Here are 8 crystals that contain sulfur with their minimum direct gap, effective electron mass and effective hole mass. None of these numbers were measured. They come from WC calculations run in SIESTA. These calculations start from structures that were already relaxed with r2SCAN. The mean atomic mass is bookkeeping. It follows from the formula of each crystal.

| crystal | minimum direct gap (eV) | electron mass (mₑ) | hole mass (mₑ) | mean atomic mass (u) |
|---|---|---|---|---|
| Mg4PbSe2S3 (I4mm) | 1.13 | 0.37 | 0.9 | 55.9 |
| Cu2S (Pn-3m) | 1.53 | 0.23 | 0.5 | 53.1 |
| Cd6TeS5 (C2) | 0.84 | 0.10 | 0.3 | 80.2 |
| Ag2S (Pn-3m) | 1.68 | 0.34 | 0.6 | 82.6 |
| BaAg2SnS4 (I222) | 0.98 | 0.29 | 0.4 | 75.0 |
| Zn6Te3Se2S (P3m1) | 0.56 | 0.10 | 0.3 | 80.4 |
| Al4Cu4Se7S (Imm2) | 0.90 | 0.14 | 0.4 | 59.2 |
| Lu4Cu4Se7S (Imm2) | 1.43 | 0.25 | 1.2 | 96.2 |

In most cases, the crystal with the larger effective hole mass also has the larger effective electron mass. Lu4Cu4Se7S and Ag2S go against the trend. The effective hole mass is 1.2 mₑ for Lu4Cu4Se7S and 0.6 mₑ for Ag2S. But the effective electron mass is 0.25 mₑ for Lu4Cu4Se7S and 0.34 mₑ for Ag2S, so it is smaller for Lu4Cu4Se7S.